**Calculated volume per atom, maximum zone-centre phonon frequency without LO shift and density of crystals that contain antimony**

For 7 crystals that contain antimony, the volume per atom, maximum zone-centre phonon frequency without LO shift and density were calculated with LDA using ABINIT. The results are collected in the following table. The mean atomic mass requires no calculation of the crystal, as it is fixed by the chemical formula.

```
crystal,structure,volume per atom (Å³),"max. phonon at Γ, no LO shift (cm⁻¹)",density (g/cm³),mean atomic mass (u)
NaLi2Sb,Heusler,18.38,309.4,3.584,40
Al3SbAs2,I-4m2,24.19,370.8,4.034,59
PbSb2O6,P-31m,14.26,642.1,7.073,61
Al2SbAs,P-4m2,25.21,361.1,4.128,63
In4SbP3,P-43m,26.73,304.7,5.234,84
GaSb,zinc blende,27.61,225.5,5.757,96
CaAuSb,half-Heusler,24.24,204.8,8.194,120
```

Crystals with a higher mean atomic mass tend to have a higher density as well, although the relation is not strict. Not every pair follows the trend, however. In4SbP3 has a higher mean atomic mass than PbSb2O6, with 84 u compared with 61 u, but its density of 5.234 g/cm³ is lower than the 7.073 g/cm³ of PbSb2O6.

Density is the mean atomic mass divided by the volume per atom. The volume per atom of In4SbP3 is 26.73 Å³, against 14.26 Å³ for PbSb2O6, and this difference outweighs the greater atomic mass of In4SbP3. The highest density in the table belongs to CaAuSb (8.194 g/cm³), the lowest to NaLi2Sb (3.584 g/cm³).